Calculated band gap and lattice parameter c of crystals of space group Pc that contain phosphorus

The following values of band gap and lattice parameter c were computed for 7 crystals of space group Pc that contain phosphorus. All calculations were performed with PBE in the unnamed code.

```
crystal	band gap (eV)	c (Å)
Cd2Sn2AsP3	0.000	8.53
Al2In2BiSbP2	0.000	7.17
TaBiP4O10	1.407	6.77
TaSbP4O10	1.655	6.76
TaAsP4O10	1.945	6.62
Ta2AsP	0.000	6.26
TaNbP2	0.000	6.17
```

When the lattice parameter c is compared with the band gap, no consistent pattern is found for these crystals. Along TaAsP4O10 6.62 Å, TaSbP4O10 6.76 Å, TaBiP4O10 6.77 Å, where one element moves down its group while the rest is kept fixed, the lattice parameter c increases steadily. The largest lattice parameter c in the table is found for Cd2Sn2AsP3, at 8.53 Å, and the smallest lattice parameter c for TaNbP2, at 6.17 Å.